## Calculated Fermi velocity, density of states near the Fermi level and net spin moment per atom for crystals of space group R-3m

We ran LDA calculations in Quantum ESPRESSO 7.5 on 13 crystals of space group R-3m, and the table shows the resulting Fermi velocity, density of states near the Fermi level and net spin moment per atom. The geometries were taken from an earlier relaxation with PBEsol. The mean atomic mass in the table was not calculated but simply worked out from each formula.

```
crystal  mean Fermi velocity (×10⁵ m/s)  DOS within 0.2 eV of the Fermi level (states/eV per atom)  mean atomic mass (u)  net moment per atom (μB)
AlCo                                3.3                                                        1.0                    43                     0.245
NiCu3                               5.5                                                        0.5                    62                     0.000
CrFe3                               3.0                                                        1.2                    55                     1.374
CoCu3                               4.2                                                        0.7                    62                     0.367
FeNi                                3.5                                                        0.9                    57                     1.546
Fe2CoNi                             2.3                                                        1.4                    57                     1.688
FeCo                                2.7                                                        1.5                    57                     1.830
NiPt                                3.3                                                        1.5                   127                     0.485
MnFe3                               2.6                                                        1.3                    56                     1.749
Ni3Pd                               2.5                                                        1.7                    71                     0.576
FeNi2Pt                             3.2                                                        1.0                    92                     1.044
CoNi2Pt                             3.1                                                        1.2                    93                     0.840
CoIr                                4.1                                                        1.4                   126                     0.728
```

There is a general tendency for the net spin moment per atom to be smaller in crystals whose Fermi velocity is higher, with some exceptions. The tendency does not hold for FeNi and Ni3Pd. Although the Fermi velocity of FeNi is higher (3.5 ×10⁵ m/s against 2.5 ×10⁵ m/s), its net spin moment per atom is larger than that of Ni3Pd (1.546 μB against 0.576 μB). CoIr and AlCo also go against the tendency. The Fermi velocity of CoIr is higher at 4.1 ×10⁵ m/s, compared with 3.3 ×10⁵ m/s for AlCo, but its net spin moment per atom is larger, 0.728 μB against 0.245 μB. If we separate out the 6 crystals that contain iron, their mean net spin moment per atom is 1.538 μB, against 0.463 μB for the remainder of the table.